**Calculated Poisson's ratio, Debye temperature and elastic constant C12 of crystals that contain indium**

For 6 crystals that contain indium, the Poisson's ratio, Debye temperature and elastic constant C12 were calculated with PBEsol using GPAW, and the values are given below.

| crystal | Poisson's ratio | elastic Debye temperature (K) | C12 (GPa) |
|---|---|---|---|
| MgIn3 (Cu3Au type) | 0.4044 | 143.8 | 43 |
| MnInF3 (R3m) | 0.3649 | 264.1 | 56 |
| AlInBi2 (P-4m2) | 0.3080 | 165.1 | 23 |
| AlInBiP (P3m1) | 0.3002 | 228.4 | 40 |
| ZnGaInSe4 (I-4) | 0.2664 | 228.8 | 36 |
| Y6GaInC2 (Fm-3m) | 0.1826 | 409.2 | 34 |

The lowest Poisson's ratio was calculated for Y6GaInC2 and the highest for MgIn3, with values of 0.1826 and 0.4044 respectively. Where the Poisson's ratio is higher, the Debye temperature is mostly lower. This tendency is not followed by MnInF3 and AlInBiP. Although MnInF3 has the higher Poisson's ratio (0.3649, compared with 0.3002 for AlInBiP), its Debye temperature of 264.1 K is higher than the 228.4 K of AlInBiP.